Calculated formation energy and lattice parameter a of crystals of space group Pm-3 that contain molybdenum

This table gives formation energy and lattice parameter a for 7 crystals of space group Pm-3 that contain molybdenum. They were computed in the unnamed plane-wave code at the r2SCAN level. The mean atomic mass is taken from the formula rather than from the calculations.

```
crystal  formation energy (eV/atom)  mean atomic mass (u)   a (Å)
W7Mo                         0.1167                172.85  5.0499
AgPtMo6                      0.1566                109.83  4.9994
IrMo7                       -0.0164                107.98  4.9933
PtIrMo6                     -0.0867                120.38  4.9773
PtRhMo6                     -0.0395                109.21  4.9703
RhIrMo6                     -0.0406                108.85  4.9613
CuPtMo6                      0.0171                104.29  4.9385
```

The lattice parameter a is largest for W7Mo (5.0499 Å) and smallest for CuPtMo6 (4.9385 Å). The lattice parameter a and the mean atomic mass tend to rise together: a larger lattice parameter a usually goes with a higher mean atomic mass. Compare IrMo7 and PtRhMo6: the lattice parameter a is 4.9933 Å for IrMo7 and 4.9703 Å for PtRhMo6, while the mean atomic mass is 107.98 u and 109.21 u. So the crystal with the larger lattice parameter a here has the lower mean atomic mass. Splitting the table gives a mean lattice parameter a of 4.9714 Å for the 4 crystals that contain platinum and 5.0015 Å for all others.